Crystals of space group Pmm2 and their longitudinal speed of sound, estimated Vickers hardness, volume per atom and Poisson's ratio

Listed here are 9 crystals of space group Pmm2 together with their longitudinal speed of sound, estimated Vickers hardness, volume per atom and Poisson's ratio, each value having been calculated at the PET-OMat-S level in UPET.

\begin{tabular}{lrrrr}
\hline
crystal & longitudinal speed of sound (km/s) & estimated Vickers hardness (GPa) & volume per atom (Å³) & Poisson's ratio \\
\hline
GaIn3Sb2As2 & 3.70 & 3.3 & 31.436 & 0.284 \\
In4Sb3P & 3.60 & 3.2 & 33.751 & 0.278 \\
AlInAsP & 5.13 & 5.2 & 24.823 & 0.270 \\
Ga4In4Sb5As3 & 3.78 & 3.6 & 30.661 & 0.269 \\
Al4SbAsP2 & 6.08 & 5.8 & 23.607 & 0.261 \\
Al5InAs4P2 & 5.77 & 5.9 & 23.485 & 0.260 \\
AlGaPN & 7.23 & 9.9 & 15.493 & 0.252 \\
GaBAsP & 6.39 & 9.7 & 17.153 & 0.231 \\
B3AsP2 & 9.28 & 20.7 & 12.467 & 0.134 \\
\hline
\end{tabular}

At the upper end of the range of Poisson's ratios stands GaIn3Sb2As2 with 0.284, and at the lower end B3AsP2 with 0.134. As a rule, those crystals whose volume per atom is larger also have a Poisson's ratio that is higher. Not every pair follows the trend. In4Sb3P, whose volume per atom is larger than that of GaIn3Sb2As2 (33.751 Å³ versus 31.436 Å³), has a Poisson's ratio of 0.278, which is lower than the 0.284 found for GaIn3Sb2As2. Averaged over the 5 crystals that contain indium, the Poisson's ratio is 0.272. For the remaining crystals the average is 0.220.